Below are the work function and net spin moment per atom for 15 films that contain iron. All values were calculated with PBEsol using Quantum ESPRESSO.

| crystal | crystal structure | film | work function (eV) | net moment per atom (μB) |
|---|---|---|---|---|
| MgFeF4(100) | Cmmm | 10.0 Å | 5.2 | 0.667 |
| FeCo2(0001) | – | 12 Å, Co at the surface | 5.2 | 1.952 |
| FeCo(001) | Imma | 7.9 Å | 5.0 | 2.243 |
| Fe3Co(100) | Pmma | 7.9 Å | 5.0 | 2.416 |
| Fe3Co2(010) | Fmmm | 3.9 Å | 4.9 | 2.313 |
| FeSiGe(010) | Ima2 | 11.4 Å | 4.9 | 0.312 |
| AlFe3(110) | Fm-3m | 8.0 Å | 4.9 | 1.629 |
| Fe2CoPd(001) | Cmcm | 8.1 Å | 4.8 | 2.009 |
| FePt(11-20) | R-3m | 6.7 Å | 4.8 | 1.705 |
| FeO(101) | P4_2/mmc | 7.3 Å | 4.7 | 1.486 |
| FeTe(11-20) | NiAs type | 6.0 Å | 4.5 | 0.989 |
| Fe4Co(100) | – | 11 Å, Fe at the surface | 4.3 | 2.445 |
| FeNi(001) | C2/m | 17.0 Å | 4.2 | 1.668 |
| BaFe2As2(101) | I4/mmm | 3.7 Å | 4.2 | 0.898 |
| CrFeAs2(010) | Pmc2_1 | 12.1 Å | 3.9 | 0.693 |

The net spin moment per atom ranges from 0.312 μB for FeSiGe(010) to 2.445 μB for Fe4Co(100). Sorting by net spin moment per atom does not bring the work function into any recognisable order for this set.